Computed values for crystals of space group P2_13: lattice parameter a and band gap

Using SIESTA 5.4.2 with optB88-vdW, the lattice parameter a and band gap were calculated for 6 crystals of space group P2_13, and the results are gathered in the table.

```json
[
  {"crystal": "PdBiSe", "a (Å)": 6.61, "band gap (eV)": 0.0},
  {"crystal": "SnSO", "a (Å)": 5.86, "band gap (eV)": 0.0},
  {"crystal": "PdBiTe", "a (Å)": 6.83, "band gap (eV)": 0.0},
  {"crystal": "FeSi", "a (Å)": 4.48, "band gap (eV)": 0.2},
  {"crystal": "OsSi", "a (Å)": 4.83, "band gap (eV)": 0.5},
  {"crystal": "HfSO", "a (Å)": 5.70, "band gap (eV)": 2.8}
]
```

There is a general trend for the band gap to be smaller where the lattice parameter a is larger. HfSO does not fit this tendency: its lattice parameter a is larger than that of FeSi (5.70 Å against 4.48 Å), yet its band gap is larger (2.8 eV against 0.2 eV).